**Gap between filled and empty levels and maximum atomic spin moment for point defects in crystals that contain arsenic**

The gap between filled and empty levels and maximum atomic spin moment given here for 17 point defects in crystals that contain arsenic come from r2SCAN calculations in the unnamed plane-wave code.

```
crystal	crystal structure	defect	gap between filled and empty levels (eV)	max. spin moment of an atom (μB)
Al5GaAs2P4	P3m1	P vacancy (site 4 of 4), cell of 35 atoms	0.000	0.105
GaInAsP	Pmm2	As vacancy, cell of 31 atoms	0.000	0.069
Al5In2As4P3	R3m	Si-doped, cell of 42 atoms	0.000	0.169
GaAs	wurtzite	Te-doped, cell of 36 atoms	0.000	0.245
Ga3InAs4	Amm2	As vacancy (next to 2 Ga and 2 In), cell of 31 atoms	0.000	0.083
Al3B2AsP4	R3m	P vacancy (site 3 of 4), cell of 39 atoms	0.000	0.305
ZnGeAs2	I-42d	Fe-doped, cell of 32 atoms	0.000	3.381
CuPbAsO4	P-1	Cu-on-Pb antisite, cell of 28 atoms	0.034	0.502
BeSnAs2	I-42d	As vacancy, cell of 31 atoms	0.038	0.096
Cu2AgAsS4	I-42m	S-on-As antisite, cell of 40 atoms	0.044	0.109
Ga2In4As3P3	Cm	P-on-Ga antisite (next to 1 As and 3 P), cell of 36 atoms	0.109	0.000
Al4GaAs5	Cm	Pb-doped, cell of 50 atoms	0.164	0.094
Ga4Sb2AsP	Pm	P interstitial, cell of 33 atoms	0.349	0.192
NaMgAs	P4/nmm	As interstitial, cell of 49 atoms	0.450	0.158
Ga3AsN2	Cmc2_1	F interstitial, cell of 37 atoms	0.579	0.244
Mg2BiAsO6	Cmcm	4.17% P	1.204	0.380
BaNi2As2O8	R-3	P-doped, cell of 52 atoms	2.725	1.691
```

The maximum atomic spin moment ranges from 0.000 μB for the P-on-Ga antisite in Ga2In4As3P3 to 3.381 μB for Fe-doped ZnGeAs2. The gap between filled and empty levels and the maximum atomic spin moment show no clear relation in this table.